# Calculated formation energies of crystals of space group Cm

Using VASP with PBEsol, we calculated the formation energies of 15 crystals of space group Cm. Here are the numbers. The mean atomic mass is not a calculated result. It follows directly from the formula.

```
crystal        formation energy (eV/atom)  mean atomic mass (u)
CdPbTe2                            −0.313                 143.7
GePb2C                              0.925                 124.8
Nb3Co6PtW3                         −0.186                 106.1
Ga4InSb5                           −0.104                 100.3
Sr5Re5Si6                           0.108                  96.1
NbW4Si7Ge3                         −0.344                  82.9
In6SbP5                            −0.155                  80.5
Ga2In4SbAs2P3                      −0.185                  80.3
InSbP2                              0.104                  74.6
HfMo2N3                            −0.983                  68.7
Al5NiCu2Ag2                        −0.227                  53.6
TiNb2MoS8                          −0.858                  48.8
Sc3AlGaInN6                        −1.185                  35.9
Mg3Zn2CdO6                         −2.013                  34.3
TiSiGeN4                           −0.846                  29.2
```

On the whole, the mean atomic mass goes up with the formation energy: where the formation energy is higher, the mean atomic mass is mostly higher too. One exception is InSbP2 compared with CdPbTe2: InSbP2 has the higher formation energy of the two (0.104 eV/atom against −0.313 eV/atom), yet its mean atomic mass is lower (74.6 u against 143.7 u). For the formation energy, the range runs from −2.013 eV/atom for Mg3Zn2CdO6 up to 0.925 eV/atom for GePb2C. On average, the formation energy is −1.005 eV/atom for the 3 crystals that contain nitrogen and −0.271 eV/atom for all others.